**Calculated volume per atom and formation energy of crystals that contain scandium**

I've put the volume per atom and formation energy of 10 crystals that contain scandium into the table below. The figures come from MACE-MPA-0 calculations run in MACE. I worked out the mean atomic mass from each formula, so it isn't a product of the calculations.

| crystal | volume per atom (Å³) | formation energy (eV/atom) | mean atomic mass (u) |
|---|---|---|---|
| ScAlO3 (cubic perovskite) | 9.59 | -3.0043 | 23.99 |
| YScAl2O6 (P-3m1) | 11.31 | -3.3770 | 28.38 |
| ScGaIn2N4 (C2/m) | 11.85 | -0.3224 | 50.04 |
| Sc2O3 (R3m) | 12.57 | -3.5686 | 27.58 |
| Y2Sc3N5 (Immm) | 12.88 | -1.8205 | 38.27 |
| ScNiP (half-Heusler) | 15.02 | -1.0327 | 44.87 |
| Sc2GaPt8Sb (R3m) | 17.91 | -0.5903 | 153.50 |
| Sc2AlAuGe2 (Pmm2) | 18.52 | -0.5555 | 76.52 |
| ScAuSi (half-Heusler) | 19.52 | -0.6341 | 90.00 |
| ScPtSn2 (P4/mmm) | 20.50 | -0.5684 | 119.36 |

Broadly, the larger the volume per atom, the higher the mean atomic mass, though the rule is not strict. Y2Sc3N5 goes against this: its volume per atom is larger than that of ScGaIn2N4 (12.88 Å³ against 11.85 Å³), yet its mean atomic mass is lower (38.27 u against 50.04 u). Averaged over the 3 crystals that contain oxygen, the volume per atom is 11.16 Å³. For the others it is 16.60 Å³. ScPtSn2 has the largest volume per atom in the table, at 20.50 Å³, and ScAlO3 the smallest, at 9.59 Å³.